The table below lists the ionisation energy and band gap of 12 films that contain gallium. I calculated all values with PBE+D3 in SIESTA 5.4.2. All structures were first relaxed with PBEsol, and I used them as they were.

```
crystal           crystal structure   film  ionisation energy (eV)  band gap (eV)
AlGa2AsP2(11-20)               P3m1  5.9 Å                     5.3           0.34
GaIn2As3(11-20)                P3m1  6.3 Å                     4.9           0.41
AlGa4Sb5(11-20)                 R3m  8.7 Å                     4.4           0.67
GaIn2As2P(010)                 Imm2  8.3 Å                     4.8           0.98
Ga5AsP4(11-20)                  R3m  7.8 Å                     5.2           1.17
AlGa2P3(100)                  I-4m2  7.7 Å                     5.4           1.26
Al3Ga2As3P2(100)               Imm2  4.0 Å                     5.3           1.86
GaInP2(11-20)                  P3m1  4.0 Å                     5.6           1.92
GaAlAs2(11-20)                 P3m1  4.0 Å                     5.5           1.96
Ga2O3(100)                     C2/m  6.0 Å                     7.0           2.23
AlGaO3(11-20)                   R3c  9.8 Å                     7.0           2.26
GaAlN2(100)                  Pmn2_1  9.4 Å                     5.8           2.53
```

I find the largest band gap for GaAlN2(100) (2.53 eV) and the smallest for AlGa2AsP2(11-20) (0.34 eV). Crystals with a higher ionisation energy mostly have a larger band gap as well. One counterexample is AlGa2AsP2(11-20) compared with GaIn2As2P(010). Its ionisation energy is higher (5.3 eV versus 4.8 eV), while its band gap is smaller (0.34 eV versus 0.98 eV).